**Surface energy, density of states near the Fermi level and work function in films that contain nickel**

This table covers 11 films that contain nickel. Its columns hold the surface energy, density of states near the Fermi level and work function, which we obtain from PBEsol calculations in GPAW.

```
crystal        crystal structure    film  surface energy (J/m²)  DOS within 0.2 eV of the Fermi level (states/eV per atom)  work function (eV)
NiRu3(110)                  Pmmm   4.3 Å                  2.460                                                       1.24                5.20
Ni3Pd(010)                P2_1/m   3.6 Å                  2.284                                                       1.63                5.14
NiCu(110)                 P4/mmm  14.0 Å                  2.266                                                       1.58                4.99
CoNiSi4(100)                C2/m  12.3 Å                  1.539                                                       0.26                4.93
CoNiSi2(110)                Pmm2   6.5 Å                  1.504                                                       0.60                4.92
NiPtSiGe(100)             Pmn2_1   3.6 Å                  1.407                                                       0.60                4.87
NiTe2(10-10)           CdI2 type  10.0 Å                  0.616                                                       0.54                4.78
Ni3Pd2(001)                 Immm   6.6 Å                  1.929                                                       1.71                4.71
ZrNi4As2(001)           P4_2/mnm   5.6 Å                  1.911                                                       0.88                4.55
Al3Ni(010)                  C2/m   5.6 Å                  1.398                                                       0.59                4.40
NiPdSn2(100)              Pmn2_1   5.8 Å                  1.284                                                       0.57                4.34
```

NiRu3(110) has the largest work function in the table, 5.20 eV, and NiPdSn2(100) has the smallest work function, 4.34 eV. Where the work function is larger, the surface energy tends to be higher too. CoNiSi2(110) and Ni3Pd2(001) break the tendency. The work function is larger for CoNiSi2(110) (4.92 eV, against 4.71 eV), while the surface energy is lower for CoNiSi2(110) (1.504 J/m², against 1.929 J/m²).